### Crystals that contain tungsten: effective hole masses

Effective hole masses were calculated for 17 crystals that contain tungsten with GLLB-SC in GPAW and are collected below. Structures relaxed beforehand with PBE+D3(BJ). The mean atomic mass column comes from the formula, not from the calculations.

```
crystal,hole mass (mₑ),mean atomic mass (u)
W2TeSe3 (P-3m1),1.36,122.03
W3MoTe2Se6 (Pm),1.04,114.71
W2Mo2Te3Se5 (P3m1),1.20,111.44
WMoTeSe3 (Pmc2_1),1.03,107.38
W3MoSe8 (Pmm2),0.92,106.60
W2Se3S (Cm),0.79,106.11
W2Mo2TeSe6S (P3m1),1.22,99.42
WMoSe4 (Pmma),0.96,99.28
WSeS (P6_3mc),0.73,98.29
W3Se2S4 (Cm),0.69,93.08
W2SeS3 (Cm),0.69,90.47
W2MoSe3S3 (Cm),0.78,88.52
WMoSe2S2 (Cm),0.80,83.64
W2MoTeS5 (Cm),0.83,83.50
W2Mo2SeS7 (Pm),0.75,71.91
WMo3S8 (Pmm2),0.69,60.68
WMo4S10 (Cm),0.69,59.22
```

W2Mo2TeSe6S and WSeS match closely in mean atomic mass (99.42 u vs 98.29 u) while differing in effective hole mass (1.22 mₑ vs 0.73 mₑ). Where the mean atomic mass is higher, the effective hole mass is mostly larger too. Exception: WSeS has the higher mean atomic mass (98.29 u vs 83.50 u for W2MoTeS5), but its effective hole mass is smaller (0.73 mₑ vs 0.83 mₑ). 6 crystals contain tellurium. Their mean effective hole mass is 1.11 mₑ, against 0.77 mₑ for the rest.

These calculations do not show whether all of these crystals can be made. Some exist only on paper.